This report covers 6 crystals of the Cu3Au type. Their lattice parameters a were obtained from PBEsol+D3(BJ) calculations carried out in GPAW and are given in the following table. The mean atomic mass is given by the composition and is therefore independent of the calculations reported here.

```
crystal  mean atomic mass (u)  a (Å)
LaHg3                  185.17   4.61
BaHg3                  184.78   4.80
InAg3                  109.61   4.07
Cu3Au                   96.90   3.68
LiGa3                   54.03   3.95
LiAl3                   21.97   3.95
```

A larger lattice parameter a is, for the most part, accompanied by a higher mean atomic mass. One departure from the trend concerns LiAl3 and Cu3Au. With a lattice parameter a of 3.95 Å, LiAl3 lies above Cu3Au at 3.68 Å, but its mean atomic mass, 21.97 u, is lower than that of Cu3Au, 96.90 u. The values of lattice parameter a are bounded by those of BaHg3 and Cu3Au, at 4.80 Å and 3.68 Å respectively.